Calculations with UPET at the PET-OMAD-S level yielded the elastic constant C11, elastic constant C12 and volume per atom reported below for 12 crystals of space group P4/mmm.

```
crystal	C11 (GPa)	C12 (GPa)	volume per atom (Å³)
La6MgIn	49.6	28	31.22
ZrTiTaAl5	168.7	97	16.55
KN3	36.9	7	17.00
Y2InPdPb4	75.1	65	24.70
AlMoN2	571.8	250	9.32
TiTaMo2	258.2	146	15.84
NaCu4Se3	67.3	33	17.70
La6MgAl	50.8	29	30.48
AgRu3	430.9	138	14.15
Sr2ScAsO6	290.1	81	12.29
La6MgGa	49.9	31	30.12
Zn4HgAs3	82.0	16	19.65
```

A higher elastic constant C11 is mostly found in crystals whose elastic constant C12 is also higher. For La6MgGa and Zn4HgAs3 the tendency does not hold. With 31 GPa, the elastic constant C12 of La6MgGa is higher than the 16 GPa of Zn4HgAs3, yet its elastic constant C11, 49.9 GPa, is lower than 82.0 GPa. A mean elastic constant C12 of 125 GPa is found for the 3 crystals that contain aluminium, against 61 GPa for the remaining crystals.